The table below holds 10 sheets that contain antimony. Its columns give the mean nearest-neighbour distance, energy above the bulk and layer spacing. The values come from calculations with SevenNet-0+D3(BJ) in SevenNet.

| crystal | form | mean nearest-neighbour distance (Å) | energy above the bulk (J/m²) | layer spacing (Å) |
|---|---|---|---|---|
| CuSbPCl | 2 layers | 2.4938 | 0.62 | 7.11 |
| Sb2Se3 | 4 layers | 2.7097 | 0.50 | 5.91 |
| BiSb3Te3S3 | 2 layers | 2.8231 | 0.43 | 9.67 |
| Sb4Te2Se3S | 2 layers | 2.8638 | 0.41 | 9.72 |
| InBi2SbTe4S2 | 2 layers | 2.8685 | 0.41 | 9.77 |
| BiSbTeSe2 | 3 layers | 2.8983 | 0.48 | 9.61 |
| BiSbTe2Se | 3 layers | 2.9780 | 0.47 | 9.93 |
| Bi2Sb4Te7Se2 | 2 layers | 2.9789 | 0.43 | 9.98 |
| Sb2Te3 | 2 layers | 3.0285 | 0.43 | 10.08 |
| BiSbTe3 | 3 layers | 3.0570 | 0.44 | 10.11 |

Crystals with a larger layer spacing mostly have a larger mean nearest-neighbour distance as well. This is a tendency, not a strict rule. Sb4Te2Se3S and BiSbTeSe2 do not fit the tendency. Sb4Te2Se3S has a larger layer spacing (9.72 Å, against 9.61 Å for BiSbTeSe2). Its mean nearest-neighbour distance is smaller all the same (2.8638 Å, against 2.8983 Å). Among the crystals that contain bismuth, 6 in all, the mean layer spacing is 9.84 Å. Among the remaining ones it is 8.21 Å.